**Calculated densities of states near the Fermi level of crystals that contain gold**

The densities of states near the Fermi level of the 17 crystals that contain gold in the following table are calculated values, obtained with vdW-DF-cx as implemented in SIESTA. Each structure entered these calculations after a prior relaxation with PBEsol. The mean atomic mass needs no calculation of the crystal and is obtained from the formula alone.

| crystal | structure | mean atomic mass (u) | DOS within 0.2 eV of the Fermi level (states/eV per atom) |
|---|---|---|---|
| Ta3Au | Pm-3n | 185 | 1.39 |
| LaAu3 | P6_3/mmc | 182 | 0.43 |
| InAu3Sb | P2/m | 165 | 0.35 |
| GaAuRe2 | P4/mmm | 160 | 0.76 |
| In3Ag3Au2 | Pmm2 | 133 | 0.26 |
| LaCdCuAu | F-43m | 128 | 0.88 |
| AuSn8Sb | C222 | 127 | 0.47 |
| Co3Au3Sn2 | R-3m | 126 | 0.94 |
| AuPdSn8 | C222 | 125 | 0.38 |
| In4CuAu | I422 | 120 | 0.37 |
| Nb3Au | Pm-3n | 119 | 1.40 |
| GaAuMo2 | P4/mmm | 115 | 0.63 |
| Ni2AuSn | Cmcm | 108 | 0.54 |
| GaFe2Au | P4/mmm | 95 | 0.75 |
| Fe6AuPt | P4/mmm | 91 | 1.00 |
| V3Au | Pm-3n | 87 | 1.76 |
| LaAl3Au | I4mm | 83 | 0.26 |

The density of states near the Fermi level decreases step by step along the series V3Au 1.76 states/eV per atom, Nb3Au 1.40 states/eV per atom, Ta3Au 1.39 states/eV per atom. No evident connection between the mean atomic mass and the density of states near the Fermi level emerges from these data. Ta3Au and LaAu3 nearly match in mean atomic mass, at 185 u and 182 u, but not in density of states near the Fermi level, where they give 1.39 states/eV per atom and 0.43 states/eV per atom. A mean density of states near the Fermi level of 0.33 states/eV per atom is found for the 3 crystals that contain indium, against 0.83 states/eV per atom for all other entries.